This table covers 14 crystals of space group P1. Its columns hold the mean nearest-neighbour distance and shear modulus, which we obtain from MACE-MPA-0+D3(BJ) calculations in MACE. The mean atomic mass does not come from the calculations. It follows from the formula.

| crystal | mean nearest-neighbour distance (Å) | mean atomic mass (u) | shear modulus (GPa) |
|---|---|---|---|
| AlGa2In3N6 | 1.97 | 50 | 68 |
| Na2CaZrO4 | 2.20 | 30 | 61 |
| Be2SiGeAs3P | 2.21 | 47 | 46 |
| Al3Ga2InAs2P4 | 2.39 | 51 | 40 |
| Al5InAs2P4 | 2.39 | 44 | 40 |
| Al5InAs3P3 | 2.39 | 47 | 38 |
| NaLiY2S4 | 2.67 | 42 | 37 |
| Al2GaSbAsP | 2.42 | 59 | 35 |
| Al4Ga2Sb3AsP2 | 2.43 | 62 | 33 |
| Zn4Sn4SbP7 | 2.42 | 67 | 30 |
| Sn4S7O | 2.38 | 60 | 19 |
| Cs2BiSbO4 | 2.28 | 83 | 12 |
| Mg5ZnHg2Te4S4 | 2.54 | 77 | 11 |
| P8Se11O | 2.21 | 57 | 9 |

Of all entries, AlGa2In3N6 shows the highest shear modulus (68 GPa), while P8Se11O shows the lowest shear modulus (9 GPa). Crystals with a higher shear modulus mostly have a lower mean atomic mass. Compare AlGa2In3N6 and NaLiY2S4. The shear modulus of AlGa2In3N6 is higher, 68 GPa against 37 GPa, but its mean atomic mass is higher: 50 u against 42 u. We find a further counterexample in Zn4Sn4SbP7 and P8Se11O. The shear modulus of Zn4Sn4SbP7 is higher (30 GPa compared with 9 GPa), but the mean atomic mass of Zn4Sn4SbP7 is higher than that of P8Se11O, at 67 u against 57 u. On average, the shear modulus is 46 GPa for the 4 crystals that contain indium and 29 GPa for the others.